The surface energy and electron affinity given here for 13 films with (010) faces were calculated, with PBE as the method and GPAW 26.7.0 as the code.

| crystal | crystal structure | film | surface energy (J/m²) | electron affinity (eV) |
|---|---|---|---|---|
| SiO2(010) | Pna2_1 | 10.7 Å | 1.844 | 4.3 |
| Ti2N2O(010) | Cc | 10.3 Å | 1.113 | 4.6 |
| TaNbO5(010) | P2_1/m | 9.6 Å | 0.719 | 4.1 |
| Ba3Cd2As4(010) | C2/m | 4.7 Å | 0.573 | 2.5 |
| Ga3SbAs2(010) | Imm2 | 18.8 Å | 0.565 | 4.2 |
| Y2Cl3(010) | C2/m | 3.8 Å | 0.507 | 2.8 |
| MgV2O6(010) | C2/m | 6.9 Å | 0.351 | 4.7 |
| Zn3Te2S(010) | Cm | 6.3 Å | 0.345 | 3.6 |
| BeCd2Se2S(010) | Imm2 | 18.4 Å | 0.316 | 4.2 |
| ZnCdHgTe3(010) | Cm | 9.2 Å | 0.232 | 4.0 |
| CuSbSe2(010) | Pnma | 10.1 Å | 0.210 | 4.4 |
| BiSb3Te4Se2(010) | Cm | 8.4 Å | 0.198 | 4.1 |
| MgZn2CdTe4(010) | Cm | 4.5 Å | 0.193 | 3.2 |

No clear tendency links the surface energy to the electron affinity in this table. Splitting the table helps here: 4 crystals contain oxygen, with a mean electron affinity of 4.4 eV, while the other crystals average 3.7 eV.